The table lists the mean nearest-neighbour distances of 14 crystals that contain lanthanum, calculated with PET-OMAD-S in UPET. Mean atomic mass is determined by the formula and was not calculated.

| crystal | structure | mean nearest-neighbour distance (Å) | mean atomic mass (u) |
|---|---|---|---|
| LiLa | CsCl type | 3.308 | 72.9 |
| LaAgSO | P4/nmm | 2.492 | 73.7 |
| La4Te3S | Pm-3m | 3.125 | 121.3 |
| LaTl | CsCl type | 3.383 | 171.6 |
| LiLaAg2 | P4/mmm | 3.106 | 90.4 |
| LaScAl2O6 | P-3m1 | 1.937 | 33.4 |
| La4SbAs3 | Pm-3m | 3.123 | 112.8 |
| La4H3N3 | P2/m | 2.389 | 60.1 |
| La2SeO2 | P-3m1 | 2.542 | 77.8 |
| LaCO | C2/m | 2.007 | 55.6 |
| La4Ni3O8 | I4/mmm | 2.154 | 57.3 |
| LaNbO4 | I4_1/a | 1.973 | 49.3 |
| Cs2LiLaCl6 | Fm-3m | 2.800 | 62.4 |
| La2PN | P4/mmm | 2.834 | 80.7 |

Of all entries, LaTl has the largest mean nearest-neighbour distance, at 3.383 Å. LaScAl2O6 has the smallest, at 1.937 Å. Where the mean nearest-neighbour distance is larger, the mean atomic mass is mostly higher too. Compare LiLa and LiLaAg2. The mean nearest-neighbour distance is larger for LiLa (3.308 Å) than for LiLaAg2 (3.106 Å), while the mean atomic mass is lower for LiLa (72.9 u) than for LiLaAg2 (90.4 u). Likewise, the mean nearest-neighbour distance of Cs2LiLaCl6 is larger than that of LaAgSO (2.800 Å against 2.492 Å), but its mean atomic mass, at 62.4 u, is lower than that of LaAgSO (73.7 u).